Data: density and volume per atom of elemental crystals

The table lists density and volume per atom for 11 elemental crystals, calculated with PBE in VASP.

| crystal | density (g/cm³) | volume per atom (Å³) |
|---|---|---|
| Ba (Cmcm) | 3.51 | 64.9 |
| Tm (bcc) | 8.25 | 34.0 |
| Tl (P-1) | 10.40 | 32.6 |
| Sb (I-43m) | 6.73 | 30.0 |
| Sc (I4/mmm) | 2.99 | 25.0 |
| Se (R-3m) | 5.79 | 22.6 |
| Pt (Immm) | 20.52 | 15.8 |
| Re (R-3c) | 19.90 | 15.5 |
| Cu (R-3c) | 8.48 | 12.4 |
| Cu (C2/c) | 8.55 | 12.3 |
| B (P4_2/m) | 2.60 | 6.9 |

Sorting by density gives no clear pattern in volume per atom. Density equals mean atomic mass divided by volume per atom. With mass in u and volume in Å³, multiplying by 1.6605 gives g/cm³. Density: maximum 20.52 g/cm³ (Pt), minimum 2.60 g/cm³ (B).